## Table of formation energies for crystals that contain iridium

The following table gives calculated formation energies for 6 crystals that contain iridium. The calculations used PBE as implemented in SIESTA. The mean atomic mass is determined by the formula and is independent of the calculations.

| crystal | structure | formation energy (eV/atom) | mean atomic mass (u) |
|---|---|---|---|
| CaIrO3 | Cmcm | -1.753 | 56.06 |
| NiIrRu2Si8 | R3m | -0.329 | 56.48 |
| NiIr2RuSi8 | P2/m | -0.367 | 64.07 |
| Ni4Pt3IrSi8 | Pm | -0.571 | 77.31 |
| NiIrRu2 | I4/mmm | 0.084 | 113.26 |
| ZrTaIr2Si2 | Pmn2_1 | -0.972 | 118.80 |

The table shows no clear relation between the mean atomic mass and the formation energy. Although their mean atomic mass is almost equal (56.06 u for CaIrO3, 56.48 u for NiIrRu2Si8), the two crystals differ markedly in formation energy, with -1.753 eV/atom and -0.329 eV/atom. Of the entries, 3 contain ruthenium. Their formation energy averages -0.204 eV/atom, against -1.099 eV/atom for the others.